Listed below are the change in volume per atom, maximum gap near the Fermi level, distance to the site's neighbours and maximum atomic spin moment of 10 point defects in crystals that contain zinc, as calculated with r2SCAN+D3(BJ) in the unnamed plane-wave code.

\begin{tabular}{lrrrrrr}
\hline
crystal & crystal structure & defect & change in volume (\%) & max. gap near the Fermi level (eV) & mean distance to neighbours (Å) & max. spin moment of an atom (μB) \\
\hline
ZnSn3O4 & I4mm & Ga-doped, cell of 32 atoms & -0.740 & 0.61 & 2.023 & 0.1 \\
ZnS & P6\_3mc & Ir-doped, cell of 48 atoms & 0.175 & 0.64 & 2.352 & 1.5 \\
CaZnC2O6 & R-3 & Al-doped, cell of 40 atoms & 0.866 & 4.35 & 1.759 & 0.2 \\
Zn3CdS4 & P3m1 & Sb-doped, cell of 32 atoms & 0.986 & 1.44 & 2.676 & 0.2 \\
ZnGa2S4 & P-42m & Au-doped, cell of 28 atoms & 1.423 & 2.01 & 2.439 & 0.2 \\
ZnO & wurtzite & Au-doped, cell of 36 atoms & 1.524 & 0.69 & 2.235 & 0.3 \\
ZnTe & wurtzite & Hf-doped, cell of 36 atoms & 1.632 & 1.43 & 2.790 & 1.0 \\
Mg3Zn5O8 & Cm & Ag-doped, cell of 32 atoms & 1.870 & 1.38 & 2.199 & 0.3 \\
ZnCu2SiS4 & Pmn2\_1 & In-doped, cell of 32 atoms & 2.640 & 0.60 & 2.624 & 0.2 \\
ZnWO4 & P2/c & Ag-doped, cell of 24 atoms & 3.523 & 1.83 & 2.211 & 0.5 \\
\hline
\end{tabular}

There is no clear connection between the maximum gap near the Fermi level and the distance to the site's neighbours of these crystals.